## Films that contain molybdenum: net spin moment per atom and work function

For 6 films that contain molybdenum, net spin moment per atom and work function were calculated with r2SCAN using VASP. The results are tabulated below. All structures had been relaxed with PBE before these calculations.

```
crystal       crystal structure                     film  net moment per atom (μB)  work function (eV)
Cs2Mo(001)                 Pnma                   18.9 Å                       1.9                 1.9
FeMo(110)                     –   9 Å, Fe at the surface                       1.4                 4.3
MnNi2Mo(001)                  –  11 Å, Mn at the surface                       1.2                 3.9
NiMoSi(110)        half-Heusler                    9.9 Å                       0.4                 4.9
MoGeO4(010)                Cmmm                    6.7 Å                       0.3                 5.5
CoMoSi(110)        half-Heusler                    5.9 Å                       0.0                 4.8
```

The net spin moment per atom ranges from 0.0 μB for CoMoSi(110) to 1.9 μB for Cs2Mo(001). The work function and the net spin moment per atom largely run against each other: a larger work function usually comes with a smaller net spin moment per atom. The trend does not hold for FeMo(110) and MnNi2Mo(001). With 4.3 eV against 3.9 eV, the work function of FeMo(110) is larger, while its net spin moment per atom, 1.4 μB against 1.2 μB, is larger.